### Calculated maximum gap near the Fermi level and change in volume per atom for germanium-doped crystals

Logged here are 10 germanium-doped crystals with their maximum gap near the Fermi level and change in volume per atom, computed at the PBEsol level using VASP 6.6.1.

| crystal | crystal structure | defect | max. gap near the Fermi level (eV) | change in volume (%) |
|---|---|---|---|---|
| Si3C5 | P-43m | Ge-doped, cell of 64 atoms | 0.62 | 2.51 |
| AlAgSiO4 | I-4 | Ge-doped, cell of 35 atoms | 1.83 | 1.71 |
| AlN | wurtzite | Ge-doped, cell of 36 atoms | 3.27 | 1.59 |
| AlInCdO4 | R3m | Ge-doped, cell of 28 atoms | 0.85 | 1.55 |
| Al3Sb2P | Imm2 | Ge-doped, cell of 30 atoms | 0.80 | 0.85 |
| Ga2InAs2P | Imm2 | Ge-doped, cell of 30 atoms | 0.28 | 0.81 |
| Ga2CS | R3m | Ge-doped, cell of 28 atoms | 0.81 | −0.47 |
| NbFeSb | half-Heusler | Ge-doped, cell of 24 atoms | 0.50 | −1.23 |
| In2O3 | R-3c | Ge-doped, cell of 30 atoms | 0.76 | −1.24 |
| Mg3ZnSn2O8 | R-3m | Ge-doped, cell of 28 atoms | 1.42 | −2.55 |

In this table there is no clear relation between change in volume per atom and maximum gap near the Fermi level. Averaged over the 4 crystals that contain aluminium, the maximum gap near the Fermi level is 1.69 eV. For the remainder the average is 0.73 eV. The maximum gap near the Fermi level is largest for Ge-doped AlN (3.27 eV) and smallest for Ge-doped Ga2InAs2P (0.28 eV).